**Table of change in volume per atom, density of states near the Fermi level and distance to the site's neighbours for point defects in crystals that contain niobium**

Table lists 9 point defects in crystals that contain niobium with change in volume per atom, density of states near the Fermi level and distance to the site's neighbours, calculated with LDA in GPAW.

| crystal | crystal structure | defect | change in volume (%) | DOS within 0.4 eV of the Fermi level (states/eV per atom) | mean distance to neighbours (Å) |
|---|---|---|---|---|---|
| Nb2TeSe3 | P3m1 | 16.7% Sb, +1% biaxial strain in the (0001) plane | 0.308 | 0.776 | 2.84 |
| TaNbSe2S2 | P3m1 | 25% As | 0.003 | 0.744 | 2.67 |
| NbNiSi | half-Heusler | 25% Co | -0.483 | 0.665 | 2.40 |
| Nb5MoN6 | P-6m2 | 20% Bi | 13.068 | 0.423 | 2.77 |
| NbWS4 | P-6m2 | 25% Ta | 0.106 | 0.347 | 2.42 |
| Nb6C5 | C2/m | 20% B | 1.464 | 0.262 | 2.23 |
| NbSi2C3 | P3m1 | 16.7% B | 1.796 | 0.260 | 2.06 |
| NbVN2 | P-6m2 | 25% Ta | 0.116 | 0.208 | 2.17 |
| Ta5NbN6 | P-62m | 16.7% C | 1.016 | 0.118 | 2.12 |

In most rows a higher density of states near the Fermi level goes with a larger distance to the site's neighbours. TaNbSe2S2 with 25% As and Nb5MoN6 with 20% Bi go against the trend. Density of states near the Fermi level: 0.744 states/eV per atom and 0.423 states/eV per atom. Distance to the site's neighbours: 2.67 Å and 2.77 Å, so the distance to the site's neighbours of TaNbSe2S2 with 25% As is smaller. Of all entries, Nb2TeSe3 with 16.7% Sb has the highest density of states near the Fermi level and Ta5NbN6 with 16.7% C the lowest (0.776 states/eV per atom and 0.118 states/eV per atom). Mean density of states near the Fermi level: 0.250 states/eV per atom for the 3 crystals that contain nitrogen, 0.509 states/eV per atom for the others.